**Mean nearest-neighbour distance and formation energy of crystals of four elements**

The mean nearest-neighbour distance and formation energy given here for 9 crystals of four elements were obtained by calculation, with PBEsol as the method and the unnamed code as the code. Unlike the other columns, the mean atomic mass comes from the formula of each crystal rather than from the calculations.

| crystal | mean nearest-neighbour distance (Å) | formation energy (eV/atom) | mean atomic mass (u) |
|---|---|---|---|
| Y4Zn2CuIr (R-3m) | 2.964 | -0.45 | 92.77 |
| NiAg2Au4Pt (P4/mmm) | 2.741 | 0.05 | 157.17 |
| Mg2SiGeAs4 (I-4) | 2.430 | -0.26 | 56.13 |
| NiPd2PtSi4 (Pm) | 2.374 | -0.63 | 72.37 |
| ZrTa2Nb3N6 (Cm) | 2.180 | -1.39 | 67.99 |
| K2TaNbO6 (P4mm) | 2.115 | -2.67 | 44.80 |
| Pr2TiNiO6 (Fm-3m) | 2.069 | -2.72 | 48.44 |
| ZrTi2WN2 (Amm2) | 2.064 | -1.14 | 66.47 |
| ZrSiGeN4 (Cm) | 1.859 | -0.70 | 35.42 |

Of the crystals in the table, Y4Zn2CuIr has the largest mean nearest-neighbour distance, at 2.964 Å, and ZrSiGeN4 the smallest mean nearest-neighbour distance, at 1.859 Å. Comparing the columns shows that a larger mean nearest-neighbour distance mostly accompanies a higher mean atomic mass, even if the pattern has exceptions. The comparison between ZrTa2Nb3N6 and Mg2SiGeAs4 departs from this pattern, since ZrTa2Nb3N6 has the higher mean atomic mass, 67.99 u against 56.13 u, while its mean nearest-neighbour distance is smaller, 2.180 Å against 2.430 Å. Some of these crystals exist only on paper, and calculations like these cannot show whether all of them can be made.